## Results for films with (111) faces: density of states near the Fermi level and work function

For 6 films with (111) faces we compute the density of states near the Fermi level and work function with optB88-vdW in VASP 6.6.1. The table gives the values. A relaxation with PBEsol precedes these calculations and fixes the structures.

| crystal | crystal structure | film | DOS within 0.2 eV of the Fermi level (states/eV per atom) | work function (eV) |
|---|---|---|---|---|
| Nb(111) | bcc | 12.3 Å | 1.10 | 4.07 |
| NiSi2(111) | fluorite | 18.7 Å | 0.31 | 4.74 |
| CoSi2(111) | fluorite | 12.3 Å | 0.52 | 5.21 |
| NiW3(111) | Cu3Au type | 8.9 Å | 1.09 | 5.25 |
| Ru(111) | fcc | 6.5 Å | 0.96 | 5.35 |
| Fe2Ni3Pt3(111) | – | 8 Å, Pt at the surface | 0.86 | 5.63 |

In this table the work function and the density of states near the Fermi level show no clear relation. The work function barely separates CoSi2(111) (5.21 eV) from NiW3(111) (5.25 eV), while the density of states near the Fermi level does: 0.52 states/eV per atom against 1.09 states/eV per atom. Among the crystals, Fe2Ni3Pt3(111) reaches the largest work function with 5.63 eV, while Nb(111) shows the smallest work function with 4.07 eV.